## Films that contain silicon: surface energy and work function

The table below lists surface energy and work function for 18 films that contain silicon, calculated with LDA in CP2K 2026.2.

```
crystal          crystal structure    film  surface energy (J/m²)  work function (eV)
SiGePbC(11-20)                P3m1   5.7 Å                   1.13                 5.0
NiSi(001)                    P2_13   8.9 Å                   1.16                 4.9
Si2Sn(110)                I4_1/amd   8.7 Å                   1.17                 4.8
ZrTiSi2Ge2(110)               F222   4.3 Å                   1.53                 4.5
TiCoNiSi6(100)                I4mm   3.6 Å                   1.70                 4.8
ZrTiSi3Ge(100)                  C2   4.3 Å                   1.71                 4.3
ZrCuSiAs(100)               P4/nmm   3.6 Å                   1.78                 5.0
TiNiSi2(100)                Pmn2_1   5.7 Å                   1.84                 4.6
ZrTiSi2(010)                P2_1/m   7.4 Å                   2.20                 4.0
TiVSi4(110)                   F222   4.0 Å                   2.21                 4.2
Co3Ni2Si10(100)               C2/m  10.9 Å                   2.25                 5.1
Co2NiSi6(10-10)              P-3m1   6.5 Å                   2.25                 5.0
TiMoSi2(010)                P2_1/m   7.9 Å                   2.45                 4.9
VSi2(0001)                  P6_222  10.5 Å                   2.56                 4.6
Zr3Si2(100)                 P4/mbm   3.6 Å                   2.62                 4.0
SiC(11-20)                    R-3m   4.6 Å                   2.68                 4.4
CoNi3Si2(010)               P2_1/m   5.5 Å                   2.74                 5.1
ZrCo2Si2(100)               I4/mmm   3.7 Å                   2.82                 4.9
```

Sorted by work function, the surface energy values are scattered without a clear pattern. For the 3 entries that contain germanium, the average surface energy comes to 1.46 J/m², and for the remainder to 2.16 J/m².